We calculated the lattice parameter a and density of 16 crystals of space group P312. The method was PBEsol. The calculations ran in Quantum ESPRESSO 7.5.

```
crystal        a (Å)  density (g/cm³)
Si3GeO8        5.067            2.430
CaLiAlF6       5.000            2.988
SrHf2Si6PbO18  6.613            4.829
SrMoSnO6       5.331            5.123
AlGaCu2O4      5.038            5.746
CrSbAsO6       5.081            5.952
GaBiSO6        4.885            6.672
PbSbAsO6       5.151            6.678
GaBiTeO6       5.188            7.171
VMoN2          4.811            7.976
InAg5AsO6      5.567            7.977
ZrMoN2         5.096            8.246
Nb6CN2         5.301            8.276
HfMoN2         5.068           11.767
Ta4CN          5.314           15.608
Ta6CN2         5.295           15.713
```

There is no clear link between the density and the lattice parameter a in this set. No crystal in the table has a density above that of Ta6CN2, which is 15.713 g/cm³. No crystal has one below that of Si3GeO8, which is 2.430 g/cm³.